For 15 crystals of space group P6/mmm we calculated the volume per atom and maximum zone-centre phonon frequency without LO shift with PET-OMat-S, using UPET 0.3.1, and the results are collected in the table below. The mean atomic mass listed in the table is taken from the formula rather than from the calculations.

| crystal | volume per atom (Å³) | max. phonon at Γ, no LO shift (cm⁻¹) | mean atomic mass (u) |
|---|---|---|---|
| NaIn2 | 27.0 | 120.87 | 84.2 |
| LaGe2 | 24.4 | 179.52 | 94.7 |
| LaSi2 | 21.6 | 379.75 | 65.0 |
| Ta | 18.7 | 144.85 | 180.9 |
| InFe | 18.4 | 248.80 | 85.3 |
| CaLi9Co2 | 17.7 | 391.95 | 18.4 |
| TmCo3Ag2 | 16.1 | 260.73 | 93.6 |
| WTeO6 | 15.3 | 1000.48 | 50.9 |
| SmNi2Si3 | 14.5 | 420.79 | 58.7 |
| LaZn3C2 | 14.1 | 293.60 | 59.8 |
| LaLuIr6B4 | 13.7 | 716.72 | 125.9 |
| VP2 | 13.0 | 233.78 | 37.6 |
| TaFe6Si6 | 12.0 | 482.73 | 52.7 |
| Mg2MoB6 | 9.3 | 835.75 | 23.3 |
| WB2 | 8.9 | 812.71 | 68.5 |

On the whole, crystals with a higher maximum zone-centre phonon frequency without LO shift tend to have a smaller volume per atom, although the trend is not without exceptions. CaLi9Co2 and VP2 run against this tendency. Although the maximum zone-centre phonon frequency without LO shift of CaLi9Co2 is higher, 391.95 cm⁻¹ as against 233.78 cm⁻¹, its volume per atom (17.7 Å³) is larger than that of VP2 (13.0 Å³). Across the table, the volume per atom ranges from 8.9 Å³ for WB2 to 27.0 Å³ for NaIn2. The 3 crystals that contain boron have a mean volume per atom of 10.6 Å³, compared with 17.7 Å³ for the others.